Calculated Poisson's ratio and elastic constant C13 for crystals that contain sulfur

Take 7 crystals that contain sulfur. Their Poisson's ratio and elastic constant C13 were worked out with MACE-MPA-0 in MACE, and that is what the table shows.

| crystal | structure | Poisson's ratio | C13 (GPa) |
|---|---|---|---|
| Mg4Ta2S9 | P-3c1 | 0.39 | 41.7 |
| Mg5Te4S | R3m | 0.35 | 26.8 |
| MgNi4S6 | R-3 | 0.37 | 70.7 |
| Mg3Cd3SeS5 | P3m1 | 0.36 | 34.4 |
| Mg2BeSeS2 | P3m1 | 0.38 | 36.8 |
| Ba3CaRu2S9 | P-3m1 | 0.39 | 52.5 |
| MgZn4S5 | I-4 | 0.32 | 57.6 |

Knowing the elastic constant C13 of a crystal here doesn't tell you much about its Poisson's ratio, since the two aren't related in any obvious way.